The table below lists the change in volume per atom and distance to the site's neighbours of 9 point defects in crystals that contain tungsten, all calculated with PBE+D3(BJ) in the unnamed plane-wave code.

```
crystal,crystal structure,defect,change in volume (%),mean distance to neighbours (Å)
TaW2MoS8,Pmm2,"Fe-doped, cell of 48 atoms",-0.8,2.3047
VWSeS3,P3m1,11.1% Cl,-0.3,2.4034
V2W2SeS7,Pm,14.3% Cl,0.2,2.4071
WSeS,P-6m2,"Bi-doped, cell of 24 atoms",2.4,2.8698
NbWTeS3,P3m1,"Cl-doped, cell of 24 atoms",1.9,2.5135
WMoSe2S2,P3m1,"P-doped, cell of 36 atoms",-0.6,2.4115
VWSe2S2,P3m1,12.5% As,-0.1,2.5334
WMo3Se3S5,Cm,"Sb-doped, cell of 24 atoms",3.8,2.6055
WS2,R3m,"In-doped, cell of 48 atoms",1.7,2.5746
```

Looking at the change in volume per atom, the largest value belongs to Sb-doped WMo3Se3S5 (3.8 %) and the smallest to Fe-doped TaW2MoS8 (−0.8 %). Crystals with a larger distance to the site's neighbours tend to have a larger change in volume per atom as well, though not necessarily without exceptions. One exception is given by Bi-doped WSeS and Sb-doped WMo3Se3S5: the distance to the site's neighbours is larger for Bi-doped WSeS (2.8698 Å) than for Sb-doped WMo3Se3S5 (2.6055 Å), while the change in volume per atom is smaller for Bi-doped WSeS (2.4 %) than for Sb-doped WMo3Se3S5 (3.8 %). With a nearly equal distance to the site's neighbours (2.5135 Å versus 2.5334 Å), Cl-doped NbWTeS3 and VWSe2S2 with 12.5% As still have a markedly different change in volume per atom, 1.9 % versus −0.1 %. Averaged over the 3 crystals that contain vanadium, the change in volume per atom is −0.1 %. For the remaining crystals it is 1.4 %.